## Table: minimum optical phonon frequency and density of states near the Fermi level of crystals of two elements

The following 7 crystals of two elements were calculated with LAK in VASP. The table gives their minimum optical phonon frequency and density of states near the Fermi level.

```json
[
  {"crystal": "Mg3Pd (Cu3Au type)", "min. optical phonon at Γ (cm⁻¹)": 116.1, "DOS within 0.2 eV of the Fermi level (states/eV per atom)": 0.3},
  {"crystal": "Mg2Sn (antifluorite)", "min. optical phonon at Γ (cm⁻¹)": 189.3, "DOS within 0.2 eV of the Fermi level (states/eV per atom)": 0.1},
  {"crystal": "LaB6 (Pm-3m)", "min. optical phonon at Γ (cm⁻¹)": 186.9, "DOS within 0.2 eV of the Fermi level (states/eV per atom)": 0.1},
  {"crystal": "NiSi2 (fluorite)", "min. optical phonon at Γ (cm⁻¹)": 321.1, "DOS within 0.2 eV of the Fermi level (states/eV per atom)": 0.3},
  {"crystal": "CoSi2 (fluorite)", "min. optical phonon at Γ (cm⁻¹)": 329.0, "DOS within 0.2 eV of the Fermi level (states/eV per atom)": 0.3},
  {"crystal": "TaB2 (P6/mmm)", "min. optical phonon at Γ (cm⁻¹)": 402.4, "DOS within 0.2 eV of the Fermi level (states/eV per atom)": 0.3},
  {"crystal": "WMo (Cmmm)", "min. optical phonon at Γ (cm⁻¹)": 118.1, "DOS within 0.2 eV of the Fermi level (states/eV per atom)": 0.4}
]
```

Knowing the minimum optical phonon frequency of a crystal here says little about its density of states near the Fermi level. The minimum optical phonon frequency ranges from 116.1 cm⁻¹ for Mg3Pd to 402.4 cm⁻¹ for TaB2.